The following table gives maximum atomic spin moment and band gap for 7 crystals with the spinel structure. The values were obtained with PBEsol, as implemented in SIESTA. All calculations start from structures relaxed with r2SCAN. The mean atomic mass is not a calculated result but follows directly from the formula.

| crystal | max. spin moment of an atom (μB) | mean atomic mass (u) | band gap (eV) |
|---|---|---|---|
| MgCr2S4 | 3.081 | 37 | 0.9 |
| Al2CoO4 | 2.595 | 25 | 0.6 |
| Ga2CoO4 | 2.599 | 37 | 0.4 |
| Cr2CdS4 | 3.082 | 49 | 0.4 |
| MnCr2S4 | 4.439 | 41 | 0.3 |
| Fe2CoO4 | 3.581 | 34 | 0.0 |
| Ti2MnO4 | 4.226 | 31 | 0.0 |

As a tendency, the band gap is smaller for the crystals with a larger maximum atomic spin moment. MnCr2S4 and Fe2CoO4 run against this tendency. The maximum atomic spin moment is 4.439 μB for MnCr2S4 and 3.581 μB for Fe2CoO4, but the band gap of MnCr2S4, 0.3 eV, is larger than that of Fe2CoO4, 0.0 eV. Of the crystals listed, MnCr2S4 has the largest maximum atomic spin moment (4.439 μB) and Al2CoO4 the smallest (2.595 μB).

With PBEsol, calculated band gaps tend to fall below the measured values.